Films that contain oxygen: computed ionisation energy, band gap and mean nearest-neighbour distance

We look at 6 films that contain oxygen in this table. The ionisation energy, band gap and mean nearest-neighbour distance were calculated with PBEsol, using Quantum ESPRESSO.

| crystal | crystal structure | film | ionisation energy (eV) | band gap (eV) | mean nearest-neighbour distance (Å) |
|---|---|---|---|---|---|
| In2O3(110) | C2/m | 9.5 Å | 6.032 | 0.958 | 2.0387 |
| YOF(100) | P4/nmm | 7.6 Å | 5.381 | 4.067 | 2.1740 |
| Sc2O3(100) | C2/m | 10.8 Å | 5.911 | 3.438 | 2.0527 |
| HfO2(100) | P4_2/nmc | 8.9 Å | 5.124 | 3.260 | 2.0507 |
| NaSbO3(11-20) | R-3 | 8.0 Å | 6.880 | 1.947 | 2.0236 |
| Zr2SeO3(100) | – | 10 Å, Se at the surface | 5.693 | 0.617 | 2.1340 |

The mean nearest-neighbour distance spans a range from 2.0236 Å for NaSbO3(11-20) to 2.1740 Å for YOF(100). Crystals with a higher ionisation energy tend to have a smaller mean nearest-neighbour distance. Zr2SeO3(100) and HfO2(100) break the pattern. Zr2SeO3(100) has the higher ionisation energy, at 5.693 eV against 5.124 eV. Its mean nearest-neighbour distance, 2.1340 Å, is larger than the 2.0507 Å of HfO2(100).